### Maximum zone-centre phonon frequency without LO shift and volume per atom calculated for crystals of 5 elements

The maximum zone-centre phonon frequency without LO shift and volume per atom shown here were obtained from PET-MAD-S 1.6 calculations in UPET 0.3.1 for 8 crystals of 5 elements. Unlike the other columns, the mean atomic mass did not come from the calculations, since it follows from the formula alone. Whether each of these crystals can be made was not shown by these calculations, and a few of them exist only on paper.

```
crystal        structure  mean atomic mass (u)  max. phonon at Γ, no LO shift (cm⁻¹)  volume per atom (Å³)
Y4AlGaIn4N10          Pm                    53                                   633                 12.71
Cd2Pb2TeSe2S      P4/mmm                   120                                   172                 27.14
Rb2SnI4BrCl         I4mm                   101                                   269                 39.62
ZnSn5BiAsP2         Amm2                   100                                   393                 27.40
Al2GaIn5Sb2N6         Pm                    64                                   728                 17.13
Zn2Si2SbAsP2          P1                    56                                   449                 21.48
ScAlCu2SeS3           P1                    47                                   427                 20.29
Ga2SnPbAs2P2          Cm                    85                                   299                 21.88
```

Crystals with a larger volume per atom tended to have a lower maximum zone-centre phonon frequency without LO shift. An exception to this was Rb2SnI4BrCl: its volume per atom (39.62 Å³) was larger than that of Cd2Pb2TeSe2S (27.14 Å³), but its maximum zone-centre phonon frequency without LO shift (269 cm⁻¹) was higher than that of Cd2Pb2TeSe2S (172 cm⁻¹). Splitting the table into the 3 crystals that contain aluminium and the rest gave a mean maximum zone-centre phonon frequency without LO shift of 596 cm⁻¹ for the first group and 316 cm⁻¹ for the second.